**Sheets that contain indium: minimum direct gap, interlayer binding energy and layer spacing**

The table below lists the minimum direct gap, interlayer binding energy and layer spacing of 11 sheets that contain indium, which we calculate with PBE+D3(BJ) in VASP.

```
crystal                              form  minimum direct gap (eV)  binding energy of the two layers (J/m²)  layer spacing (Å)
InS                 turned 180°, S over S                    1.601                                    0.178              8.803
GaInS2       turned 180°, S over a hollow                    1.472                                    0.285              7.880
GaInSeS            turned 180°, S over Se                    1.388                                    0.189              8.703
InSe                 parallel, Se over Se                    1.256                                    0.184              9.091
InTe                 parallel, Te over Te                    1.242                                    0.174              9.654
In2SeS         parallel, Se over a hollow                    1.220                                    0.292              8.189
In2S3         parallel, S over a deeper S                    1.145                                    0.340              8.832
ScInTe2S  turned 180°, S over a deeper Te                    1.113                                    0.382              9.355
GaInSe2              parallel, Se over In                    1.097                                    0.298              8.153
GaInTe2              parallel, Te over Ga                    0.899                                    0.302              8.525
GaInTeSe          turned 180°, Se over In                    0.209                                    0.298              8.420
```

- Of all crystals in the table, InS has the largest minimum direct gap (1.601 eV) and GaInTeSe the smallest (0.209 eV).
- In most cases, a higher interlayer binding energy goes together with a smaller minimum direct gap.
- The tendency does not hold for GaInS2 and InTe. With 0.285 J/m² against 0.174 J/m², GaInS2 has the higher interlayer binding energy, yet its minimum direct gap (1.472 eV) is larger than that of InTe (1.242 eV).
- Compare GaInTe2 and GaInTeSe: almost equal in interlayer binding energy (0.302 J/m², 0.298 J/m²), they part clearly in minimum direct gap (0.899 eV, 0.209 eV).